## Effective electron mass, band gap and effective hole mass computed for crystals that contain selenium

The effective electron mass, band gap and effective hole mass given here for 8 crystals that contain selenium are results of PBE calculations carried out with VASP. Unlike the other values, the mean atomic mass is obtained from the formula alone.

| crystal | structure | electron mass (mₑ) | band gap (eV) | mean atomic mass (u) | hole mass (mₑ) |
|---|---|---|---|---|---|
| YbSe | rock salt | 0.34 | 1.951 | 126 | 0.337 |
| MgZn4Te4Se | Imm2 | 0.10 | 1.164 | 88 | 0.231 |
| NaLaTeSe | R3m | 0.60 | 1.734 | 92 | 0.645 |
| ZnCd3TeSe3 | R3m | 0.05 | 0.499 | 96 | 0.160 |
| ZnBe2Cd4HgSe8 | Cm | 0.09 | 0.648 | 85 | 0.219 |
| SnPb4SeS4 | I4mm | 0.28 | 0.384 | 115 | 0.233 |
| ZnCdSe2 | P-4m2 | 0.07 | 0.692 | 84 | 0.171 |
| Zn2Cd2SeS3 | Pm | 0.12 | 0.870 | 66 | 0.336 |

Among the crystals listed, the band gap is largest for YbSe at 1.951 eV and smallest for SnPb4SeS4 at 0.384 eV. The band gap mostly increases along with the effective hole mass.

SnPb4SeS4 does not follow this tendency. Compared with ZnCdSe2, it has the larger effective hole mass (0.233 mₑ against 0.171 mₑ), but the smaller band gap (0.384 eV against 0.692 eV). Crystals that contain cadmium, 4 in number, have a mean band gap of 0.677 eV. For the others the mean is 1.308 eV. A similar effective hole mass does not imply a similar band gap: YbSe and Zn2Cd2SeS3 have 0.337 mₑ and 0.336 mₑ but 1.951 eV and 0.870 eV. With PBE, band gaps are usually obtained smaller than those measured.